Results for selenium vacancies: maximum shift of a host atom, defect formation energy and outward shift of the neighbours

Using UPET 0.3.1 with PET-OMat-S+D3(BJ), I calculated the maximum shift of a host atom, defect formation energy and outward shift of the neighbours of 9 selenium vacancies, and these are the values.

| crystal | crystal structure | defect | max. shift of a host atom (Å) | defect formation energy (eV) | mean outward shift of neighbours (Å) |
|---|---|---|---|---|---|
| Zn2Cd2SeS3 | P3m1 | Se vacancy, cell of 31 atoms | 0.692 | 3.7 | -0.260 |
| Se | P3_121 | Se vacancy, +3% biaxial strain in the (0001) plane, cell of 26 atoms | 0.542 | 1.2 | -0.404 |
| Al2SeS | – | Se vacancy, sheet, cell of 35 atoms | 0.330 | 2.8 | -0.275 |
| GaIn3Se3S | P3m1 | Se vacancy (site 1 of 3), cell of 31 atoms | 0.304 | 2.1 | -0.297 |
| Ga3InSe4 | P3m1 | Se vacancy (site 4 of 4), cell of 31 atoms | 0.255 | 3.0 | -0.252 |
| BeSe | zinc blende | Se vacancy, cell of 53 atoms | 0.178 | 3.5 | -0.178 |
| ZrHfSe4 | P-3m1 | Se vacancy (next to 3 Hf), +1.5% biaxial strain in the (0001) plane, cell of 23 atoms | 0.072 | 3.8 | 0.072 |
| WSeS | Pm | Se vacancy (site 2 of 4), cell of 23 atoms | 0.062 | 3.2 | -0.039 |
| WMoSe4 | P-6m2 | Se vacancy (next to 3 Mo), −1.2% biaxial strain in the (0001) plane, cell of 23 atoms | 0.040 | 3.2 | -0.022 |

As a tendency, the crystals whose maximum shift of a host atom is larger have a smaller outward shift of the neighbours. Compared with the Se vacancy in GaIn3Se3S, the Se vacancy in Zn2Cd2SeS3 has a larger maximum shift of a host atom (0.692 Å against 0.304 Å) and still an outward shift of the neighbours that is larger (-0.260 Å against -0.297 Å). The Se vacancy in Zn2Cd2SeS3 has the largest maximum shift of a host atom in the table (0.692 Å), and the Se vacancy in WMoSe4 has the smallest maximum shift of a host atom (0.040 Å).

The defects are neutral, and their energies refer to atoms exchanged with the pure elements.